## Calculated density of states near the Fermi level and mean nearest-neighbour distance of films with (0001) faces

All the values in the table below come from calculations, not measurements: PBEsol in the unnamed plane-wave code was used to work out the density of states near the Fermi level and mean nearest-neighbour distance of 11 films with (0001) faces.

```json
[
  {"crystal": "PaPt3(0001)", "crystal structure": "P6_3/mmc", "film": "10.1 Å", "DOS within 0.2 eV of the Fermi level (states/eV per atom)": 0.694, "mean nearest-neighbour distance (Å)": 2.83},
  {"crystal": "Ti4Al3(0001)", "crystal structure": "–", "film": "11 Å, Al at the surface", "DOS within 0.2 eV of the Fermi level (states/eV per atom)": 1.017, "mean nearest-neighbour distance (Å)": 2.71},
  {"crystal": "Th2Cd3Hg3(0001)", "crystal structure": "–", "film": "10 Å, Hg at the surface", "DOS within 0.2 eV of the Fermi level (states/eV per atom)": 0.671, "mean nearest-neighbour distance (Å)": 3.02},
  {"crystal": "PrSc2(0001)", "crystal structure": "–", "film": "8 Å, Sc at the surface", "DOS within 0.2 eV of the Fermi level (states/eV per atom)": 3.118, "mean nearest-neighbour distance (Å)": 3.11},
  {"crystal": "ThCd3(0001)", "crystal structure": "–", "film": "10 Å, Cd at the surface", "DOS within 0.2 eV of the Fermi level (states/eV per atom)": 0.691, "mean nearest-neighbour distance (Å)": 3.03},
  {"crystal": "Al4CoIr2(0001)", "crystal structure": "R-3m", "film": "19.9 Å", "DOS within 0.2 eV of the Fermi level (states/eV per atom)": 0.515, "mean nearest-neighbour distance (Å)": 2.49},
  {"crystal": "Pt2Sn3(0001)", "crystal structure": "P6_3/mmc", "film": "13.0 Å", "DOS within 0.2 eV of the Fermi level (states/eV per atom)": 0.429, "mean nearest-neighbour distance (Å)": 2.72},
  {"crystal": "TiNbSi4(0001)", "crystal structure": "–", "film": "9 Å, Ti at the surface", "DOS within 0.2 eV of the Fermi level (states/eV per atom)": 0.732, "mean nearest-neighbour distance (Å)": 2.56},
  {"crystal": "InNi3(0001)", "crystal structure": "P6_3/mmc", "film": "6.2 Å", "DOS within 0.2 eV of the Fermi level (states/eV per atom)": 1.364, "mean nearest-neighbour distance (Å)": 2.51},
  {"crystal": "SnPb3(0001)", "crystal structure": "P6_3/mmc", "film": "11.3 Å", "DOS within 0.2 eV of the Fermi level (states/eV per atom)": 0.548, "mean nearest-neighbour distance (Å)": 3.28},
  {"crystal": "AgAu2Pd2(0001)", "crystal structure": "–", "film": "12 Å, Pd at the surface", "DOS within 0.2 eV of the Fermi level (states/eV per atom)": 0.568, "mean nearest-neighbour distance (Å)": 2.80}
]
```

There is no clear link between the mean nearest-neighbour distance and the density of states near the Fermi level among these crystals.